### Distance to the site's neighbours and change in volume per atom of point defects in crystals that contain arsenic

Below you find the distance to the site's neighbours and change in volume per atom of 8 point defects in crystals that contain arsenic. None of these values were measured. They were calculated with LDA in CP2K.

\begin{tabular}{lrrrr}
\hline
crystal & crystal structure & defect & mean distance to neighbours (Å) & change in volume (\%) \\
\hline
Al2Ga3As4P & R3m & 25\% S & 2.37 & -0.67 \\
Ga4As3P & R3m & 25\% Zn & 2.41 & -1.08 \\
Al2InAs3 & C222 & P-doped, cell of 24 atoms & 2.42 & -0.90 \\
AlGa5As2P4 & P3m1 & Hg-doped, cell of 36 atoms & 2.49 & 0.86 \\
In4Sb2AsP & Cm & 25\% Si, +3\% biaxial strain in the (001) plane & 2.60 & -3.19 \\
As & R-3m & 12.5\% Pb, +2.4\% biaxial strain in the (0001) plane & 2.74 & 6.45 \\
As2Te3 & R-3m & In-doped, cell of 35 atoms & 2.81 & -1.32 \\
LaSb2As3 & Amm2 & 16.7\% Sn, +1.5\% biaxial strain in the (10-10) plane & 3.01 & 1.46 \\
\hline
\end{tabular}

Next, compare the change in volume per atom with the distance to the site's neighbours. In this table, the two show no clear relation. The change in volume per atom is largest for As with 12.5% Pb. Its value is 6.45 %. The change in volume per atom is smallest for In4Sb2AsP with 25% Si. Its value is -3.19 %. Let us compare averages. The 4 crystals that contain phosphorus have a mean change in volume per atom of -1.02 %. The rest have a mean change in volume per atom of 1.42 %.